### Table of calculated ionisation energy and band gap for films that contain cadmium

Listed below are the ionisation energy and band gap of 7 films that contain cadmium, as calculated with PBEsol+D3(BJ) using GPAW. Structural relaxation was carried out with PBE before the calculations reported here.

| crystal | crystal structure | film | ionisation energy (eV) | band gap (eV) |
|---|---|---|---|---|
| Cd3Te2Se(10-10) | – | 12 Å, Se at the surface | 5.567 | 1.018 |
| CdSe(11-20) | NiAs type | 10.2 Å | 5.628 | 0.680 |
| Cd3TeSeS(100) | Imm2 | 4.4 Å | 5.413 | 1.775 |
| CdF2(111) | fluorite | 9.5 Å | 8.333 | 2.957 |
| Zn2CdS3(100) | I-4m2 | 5.9 Å | 5.940 | 1.974 |
| LiCdAs(110) | half-Heusler | 6.7 Å | 4.353 | 0.503 |
| Cd2HgTe2Se(010) | Imm2 | 9.2 Å | 5.295 | 0.932 |

The largest band gap in the table is found for CdF2(111), at 2.957 eV, and the smallest for LiCdAs(110), at 0.503 eV. The band gaps and ionisation energies in the table are broadly correlated: crystals with a larger band gap mostly show a higher ionisation energy. This trend is not followed by Cd3TeSeS(100) and CdSe(11-20). For Cd3TeSeS(100), the band gap is 1.775 eV and the ionisation energy is 5.413 eV, while for CdSe(11-20) they are 0.680 eV and 5.628 eV. Thus the band gap of Cd3TeSeS(100) is larger, but its ionisation energy is lower.